What follows is a table of volume per atom, density of states near the Fermi level and minimum optical phonon frequency for 9 crystals of space group P-3m1, all of it calculated with r2SCAN in the unnamed code.

```
crystal   volume per atom (Å³)  DOS within 0.2 eV of the Fermi level (states/eV per atom)  min. optical phonon at Γ (cm⁻¹)
Al3Cu2                   14.53                                                       0.21                            129.7
TiNbN2                   10.09                                                       0.35                            127.2
SrMg2Si2                 26.14                                                       0.91                            118.3
LaMg2Ge2                 25.15                                                       0.54                            107.5
Ga3Cu2                   14.94                                                       0.36                             85.5
In3Cu2                   19.25                                                       0.36                             66.1
Ge2Sn                    26.88                                                       0.05                             45.6
AgSn3                    24.71                                                       0.47                            -31.2
Ti2RuC2N                  9.84                                                       0.66                            -56.1
```

The minimum optical phonon frequencies range from -56.1 cm⁻¹ for Ti2RuC2N up to 129.7 cm⁻¹ for Al3Cu2. In this table I find no clear connection between the minimum optical phonon frequency and the density of states near the Fermi level. The minimum optical phonon frequency decreases step by step as one element moves down its group: Al3Cu2 129.7 cm⁻¹, Ga3Cu2 85.5 cm⁻¹, In3Cu2 66.1 cm⁻¹.

A word on reading the table: negative entries are really imaginary frequencies, and any such entry means the crystal is not stable in this arrangement.